Survey of formation energy and density across crystals of four elements

This table reports calculated formation energy and density for 11 crystals of four elements. All values come from PBE calculations performed in CP2K.

| crystal | structure | formation energy (eV/atom) | density (g/cm³) |
|---|---|---|---|
| RbKSn2O3 | R-3m | -1.33 | 4.00 |
| Cs4Sn3PbI12 | I4/m | -1.14 | 4.35 |
| LaTiS2N | I2_12_12_1 | -1.64 | 4.81 |
| KLaTi2O6 | Amm2 | -3.03 | 4.97 |
| ZrHf2NbS8 | P-4m2 | -1.18 | 5.48 |
| BiSb3Te4Se2 | Pm | -0.19 | 6.13 |
| CdHgSeS | P222 | -0.43 | 6.16 |
| NbMoSiC | Pmm2 | -0.09 | 6.90 |
| ZrWMo2N4 | P-3m1 | -0.62 | 10.16 |
| NiPd2IrGe2 | P2_1/m | -0.33 | 11.18 |
| TaCrWC | P3m1 | 0.02 | 13.56 |

A positive relation between formation energy and density is apparent. Crystals whose formation energy is higher generally have a higher density, though not in every case. BiSb3Te4Se2 and ZrWMo2N4 go against this tendency. BiSb3Te4Se2 has the higher formation energy of the two (-0.19 eV/atom against -0.62 eV/atom). Yet its density is lower: 6.13 g/cm³ against 10.16 g/cm³. Of all entries, TaCrWC has the highest formation energy and KLaTi2O6 the lowest formation energy, at 0.02 eV/atom and -3.03 eV/atom respectively.